**Results for films with (11-20) faces: density of states near the Fermi level and work function**

The density of states near the Fermi level and work function shown here for 13 films with (11-20) faces come from r2SCAN calculations run in VASP. The crystal structures were relaxed with LDA before these calculations.

| crystal | crystal structure | film | DOS within 0.2 eV of the Fermi level (states/eV per atom) | work function (eV) |
|---|---|---|---|---|
| Ti2CN(11-20) | R-3m | 7.5 Å | 0.3 | 3.5 |
| NbAlN2(11-20) | P-3m1 | 4.3 Å | 0.4 | 3.6 |
| HfNbN2(11-20) | P-3m1 | 6.0 Å | 0.6 | 4.1 |
| Ag2F(11-20) | CdI2 type | 7.2 Å | 0.1 | 4.2 |
| LuAuGe(11-20) | P6_3mc | 4.3 Å | 0.4 | 4.2 |
| TaNbN2(11-20) | P-6m2 | 5.8 Å | 0.6 | 4.3 |
| Al6NiRu(11-20) | P-6m2 | 4.2 Å | 0.3 | 4.4 |
| NiSnSb2(11-20) | R3m | 6.3 Å | 0.7 | 4.5 |
| TaN(11-20) | WC type | 7.3 Å | 0.5 | 4.6 |
| CoPdO2(11-20) | R-3m | 8.4 Å | 0.3 | 4.6 |
| Ni2PdPtSi2(11-20) | P3m1 | 7.7 Å | 0.5 | 4.8 |
| Ta3W2N5(11-20) | – | 7 Å, W at the surface | 0.5 | 4.9 |
| CrCuSe2(11-20) | R3m | 5.5 Å | 0.4 | 5.1 |

In this table, the density of states near the Fermi level and the work function don't seem to be related in any clear way. The work function ranges from 3.5 eV for Ti2CN(11-20) up to 5.1 eV for CrCuSe2(11-20).